**Ionisation energy, electron affinity and minimum direct gap of films that contain zinc**

Here we have 7 films that contain zinc, and for each one the ionisation energy, electron affinity and minimum direct gap were calculated with HSE06, using VASP 6.6.1. All crystal structures had been relaxed with PBE before these calculations were run.

```
crystal           crystal structure   film  ionisation energy (eV)  electron affinity (eV)  minimum direct gap (eV)
ZnSnSb2(110)                  I-42d  4.5 Å                   5.200                   4.145                     1.32
SrZn2As2(11-20)               P-3m1  8.5 Å                   4.260                   2.786                     1.47
Mg2ZnO3(001)                   Immm  9.1 Å                   5.449                   2.693                     2.76
Mg2ZnCdO4(11-20)               P3m1  8.4 Å                   6.671                   3.694                     2.98
Zn2CdS3(100)                  I-4m2  7.9 Å                   6.630                   3.593                     3.04
ZnS(11-20)                      R3m  7.7 Å                   6.907                   3.143                     3.76
ZnBeO2(11-20)                  P3m1  4.5 Å                   7.306                   3.035                     4.32
```

If you try to line up the minimum direct gaps against the electron affinities, no clear pattern comes out for these crystals. ZnSnSb2(110) comes out with the largest electron affinity in the table, 4.145 eV, while Mg2ZnO3(001) has the smallest, 2.693 eV.